We use SIESTA 5.4.2 to calculate, with BLYP, the work function, mean nearest-neighbour distance and density of states near the Fermi level of 8 films that contain nickel. The table collects the results.

```
crystal                          film  work function (eV)  mean nearest-neighbour distance (Å)  DOS within 0.2 eV of the Fermi level (states/eV per atom)
Ni2Au3(111)   12 Å, Ni at the surface                 4.3                                2.755                                                      1.670
FeCoNi(0001)  12 Å, Fe at the surface                 4.6                                2.452                                                      1.384
CoNi2(0001)   12 Å, Ni at the surface                 4.5                                2.452                                                      1.307
CoNiCu(0001)  12 Å, Cu at the surface                 4.7                                2.452                                                      1.069
MnZnNi2(110)   8 Å, Mn at the surface                 3.9                                2.515                                                      0.598
ZnNi2Hg(110)   8 Å, Hg at the surface                 3.5                                2.532                                                      0.566
ZnNi(110)      8 Å, Zn at the surface                 3.8                                2.504                                                      0.497
NiCu4(001)    11 Å, Cu at the surface                 4.1                                2.510                                                      0.480
```

Crystals with a larger work function mostly have a smaller mean nearest-neighbour distance. Ni2Au3(111) and ZnNi(110) break the tendency. The work function is larger for Ni2Au3(111) (4.3 eV, against 3.8 eV), while the mean nearest-neighbour distance is larger for Ni2Au3(111) (2.755 Å, against 2.504 Å).